Using Quantum ESPRESSO and PBEsol, we obtained the mean nearest-neighbour distances of 15 crystals of three elements, listed in the table that follows. The mean atomic mass in the table is not a calculated quantity. It follows directly from the chemical formula.

```json
[
  {"crystal": "Ba2TeS", "structure": "P4/mmm", "mean nearest-neighbour distance (Å)": 3.3399, "mean atomic mass (u)": 109},
  {"crystal": "TiAlRu2", "structure": "P4/mmm", "mean nearest-neighbour distance (Å)": 2.6041, "mean atomic mass (u)": 69},
  {"crystal": "Si2Ge3Sn3", "structure": "P3m1", "mean nearest-neighbour distance (Å)": 2.5282, "mean atomic mass (u)": 79},
  {"crystal": "Al4SbAs3", "structure": "P-43m", "mean nearest-neighbour distance (Å)": 2.4972, "mean atomic mass (u)": 57},
  {"crystal": "ScInN2", "structure": "Pm", "mean nearest-neighbour distance (Å)": 2.2481, "mean atomic mass (u)": 47},
  {"crystal": "MgSnO3", "structure": "cubic perovskite", "mean nearest-neighbour distance (Å)": 2.1622, "mean atomic mass (u)": 38},
  {"crystal": "TiNb3N4", "structure": "R-3m", "mean nearest-neighbour distance (Å)": 2.1589, "mean atomic mass (u)": 48},
  {"crystal": "BaFeF4", "structure": "Cmc2_1", "mean nearest-neighbour distance (Å)": 2.1243, "mean atomic mass (u)": 45},
  {"crystal": "HfSi3C4", "structure": "Amm2", "mean nearest-neighbour distance (Å)": 1.9196, "mean atomic mass (u)": 39},
  {"crystal": "Al7GaN8", "structure": "P3m1", "mean nearest-neighbour distance (Å)": 1.8983, "mean atomic mass (u)": 23},
  {"crystal": "HfWO5", "structure": "Pm", "mean nearest-neighbour distance (Å)": 1.8943, "mean atomic mass (u)": 63},
  {"crystal": "Na2PdH4", "structure": "I4/mmm", "mean nearest-neighbour distance (Å)": 1.8835, "mean atomic mass (u)": 22},
  {"crystal": "ZrTiO4", "structure": "I4_1/amd", "mean nearest-neighbour distance (Å)": 1.8486, "mean atomic mass (u)": 34},
  {"crystal": "ScBN2", "structure": "Amm2", "mean nearest-neighbour distance (Å)": 1.5953, "mean atomic mass (u)": 21},
  {"crystal": "Sc3B5N8", "structure": "Cm", "mean nearest-neighbour distance (Å)": 1.5790, "mean atomic mass (u)": 19}
]
```

On the whole, the mean nearest-neighbour distance rises with the mean atomic mass. The trend does not hold for HfWO5 and MgSnO3. Although the mean atomic mass of HfWO5 is higher (63 u versus 38 u), its mean nearest-neighbour distance (1.8943 Å) is smaller than that of MgSnO3 (2.1622 Å). The mean nearest-neighbour distance is largest for Ba2TeS (3.3399 Å) and smallest for Sc3B5N8 (1.5790 Å).